## Crystals of space group P3m1: minimum optical phonon frequency, maximum zone-centre phonon frequency without LO shift and elastic constant C12

The table lists the minimum optical phonon frequency, maximum zone-centre phonon frequency without LO shift and elastic constant C12 of 15 crystals of space group P3m1. All values were calculated with PET-OMat-S in UPET.

```
crystal,min. optical phonon at Γ (cm⁻¹),"max. phonon at Γ, no LO shift (cm⁻¹)",C12 (GPa)
Au7Pd2Sn3,15.75,140.72,101.7
InAu2PdSb,62.56,146.52,67.0
Ga3InSb4,28.96,201.78,28.2
Mn2TeSe,41.60,203.90,28.0
Fe2Co7Pd,29.80,274.66,140.3
Co3Ni2Ru,77.19,284.37,141.9
Al4CoCu3,49.16,323.27,91.6
SiGe2Pb,29.35,341.73,32.4
Co3Ni5Si2Ge2,66.80,362.46,213.9
Ta3NbC2N2,40.91,644.35,177.6
TiVCN,240.14,727.24,151.2
TiCrSiC3,107.03,752.47,114.9
B3P2N,200.68,967.61,110.7
Al4GaBN6,100.63,1103.19,203.3
BaSiBH,170.97,2027.70,5.3
```

In most pairs of crystals, the one with the higher maximum zone-centre phonon frequency without LO shift also had the higher minimum optical phonon frequency. Not every pair followed it. SiGe2Pb had a higher maximum zone-centre phonon frequency without LO shift than InAu2PdSb (341.73 cm⁻¹ against 146.52 cm⁻¹), but a minimum optical phonon frequency of 29.35 cm⁻¹, which was lower than the 62.56 cm⁻¹ of InAu2PdSb.